# Point defects in crystals that contain titanium: change in volume per atom and density of states near the Fermi level

This table holds change in volume per atom and density of states near the Fermi level of 14 point defects in crystals that contain titanium. Each value is an r2SCAN result from the unnamed code.

\begin{tabular}{lrrrr}
\hline
crystal & crystal structure & defect & change in volume (\%) & DOS within 0.4 eV of the Fermi level (states/eV per atom) \\
\hline
TiCo2 & cubic Laves & Hf-doped, cell of 24 atoms & 1.338 & 1.31 \\
Hf4TiC5 & R-3m & Nb-doped, cell of 30 atoms & -0.780 & 0.15 \\
Zr2HfTi3N6 & Cm & 16.7\% S & 9.668 & 0.40 \\
Ti2SnC & P6\_3/mmc & 25\% B, +1.6\% biaxial strain in the (0001) plane & 0.684 & 0.43 \\
TiTaNb2C4 & P2/m & Hf-doped, cell of 32 atoms & 0.735 & 0.32 \\
TiSiGe & Fdd2 & 12.5\% Zr & 2.217 & 0.33 \\
TiPd3 & P6\_3/mmc & Nb-doped, cell of 48 atoms & 0.333 & 0.50 \\
LiTi2O4 & spinel & 6.25\% Cl & 3.810 & 0.40 \\
Ti3VSi2Ge2 & Pmmm & Sn-doped, cell of 32 atoms & 1.560 & 0.60 \\
Sr2TiNbO6 & P4/mmm & Pb-doped, cell of 40 atoms & 6.611 & 0.17 \\
TiAg & P4/nmm & Mn-doped, cell of 32 atoms & -0.319 & 0.54 \\
TiTa4Mo5 & P4/mmm & Hf-doped, cell of 40 atoms & 0.701 & 0.93 \\
Ti2InN & P6\_3/mmc & Hf-doped, cell of 32 atoms & 1.183 & 0.50 \\
Ti5C2N3 & C2/m & 11.1\% B & 1.165 & 0.30 \\
\hline
\end{tabular}

Sorting by density of states near the Fermi level does not bring out any clear order in change in volume per atom. Of all entries, Zr2HfTi3N6 with 16.7% S shows the largest change in volume per atom (9.668 %) and Nb-doped Hf4TiC5 the smallest (−0.780 %).